### Crystals of space group P6_3mc and their calculated band gap and volume per atom

All band gap and volume per atom values for the 6 crystals of space group P6_3mc below were calculated in VASP at the RPBE level.

| crystal | band gap (eV) | volume per atom (Å³) |
|---|---|---|
| TiC | 0.00 | 12.2 |
| Ti2AlMoC2 | 0.00 | 12.7 |
| VGaC2 | 0.43 | 12.4 |
| SnC | 0.58 | 16.8 |
| TaGaC2 | 0.66 | 13.9 |
| CdS | 1.16 | 27.2 |

The volume per atom and the band gap tend to rise together: where the volume per atom is larger, the band gap is mostly larger too. Ti2AlMoC2 and VGaC2 go against this: Ti2AlMoC2 has the larger volume per atom of the two (12.7 Å³ against 12.4 Å³), yet its band gap is smaller (0.00 eV against 0.43 eV). Of all the crystals in the table, CdS shows the largest volume per atom (27.2 Å³) and TiC the smallest (12.2 Å³).

The band gaps obtained with RPBE are, as a rule, smaller than those found by measurement.